Crystals of space group Amm2 that contain phosphorus: shear modulus and lattice parameter c

The table lists the shear modulus and lattice parameter c of 12 crystals of space group Amm2 that contain phosphorus, all calculated with PBEsol in VASP.

```
crystal       shear modulus (GPa)   c (Å)
Ga2In2Sb3P                   25.0  12.375
GaIn3Sb2P2                   26.5  12.232
Al2In2SbAs2P                 30.4  11.892
AlIn3As3P                    30.8  11.852
GaIn3As2P2                   31.7  11.767
Al2In2SbP3                   33.0  11.660
Al3InAs3P                    37.0  11.445
Ga2In2AsP3                   38.4  11.486
Al2Ga2As3P                   43.0  11.223
Ga4AsP3                      50.6  10.977
HfPN3                        65.6   8.745
B4AsP3                      152.9   9.173
```

The lattice parameter c and the shear modulus tend to move in opposite directions: crystals with a larger lattice parameter c mostly show a lower shear modulus. An exception is Ga2In2AsP3 against Al3InAs3P: Ga2In2AsP3 has the larger lattice parameter c of the two (11.486 Å against 11.445 Å), yet its shear modulus of 38.4 GPa is higher than that of Al3InAs3P (37.0 GPa). Averaged over the 8 crystals that contain indium, the shear modulus comes to 31.6 GPa. For the others the mean is 78.0 GPa. The highest shear modulus in the table belongs to B4AsP3 (152.9 GPa), the lowest to Ga2In2Sb3P (25.0 GPa).

It remains open from calculations of this kind whether all these crystals can be made, since some exist only on paper.